**Computed band gaps of crystals of space group P3m1**

This file holds band gaps for 10 crystals of space group P3m1. The values come from PBEsol+D3 calculations run in SIESTA. The structures used here come from an earlier relaxation with PBE+D3(BJ). The column for mean atomic mass is taken from the formula. No calculation was needed for it. Band gaps from PBEsol+D3 are usually smaller than measured ones.

\begin{tabular}{lrr}
\hline
crystal & band gap (eV) & mean atomic mass (u) \\
\hline
GaIn3Se4 & 0.3 & 91 \\
BiSbS2 & 0.0 & 99 \\
SnSeS & 0.7 & 77 \\
GaTlS2 & 0.2 & 85 \\
Ga2TeSe & 0.3 & 87 \\
Al2Tl2Se3S & 0.6 & 91 \\
Bi2SbTe3 & 0.0 & 154 \\
Ga8TeSe7 & 0.5 & 77 \\
GaIn3S4 & 0.8 & 68 \\
GaIn3Te4 & 0.1 & 116 \\
\hline
\end{tabular}

In the series GaIn3S4 0.8 eV, GaIn3Se4 0.3 eV, GaIn3Te4 0.1 eV, one element moves down its group. The band gap falls at each step. As a rule of thumb, a higher mean atomic mass comes with a smaller band gap in this table. Some crystals do not follow it. One exception is Al2Tl2Se3S. It has a higher mean atomic mass than GaTlS2 (91 u against 85 u), but its band gap is larger (0.6 eV against 0.2 eV). Mean band gap: 0.5 eV for the 5 crystals that contain selenium, 0.2 eV for the others.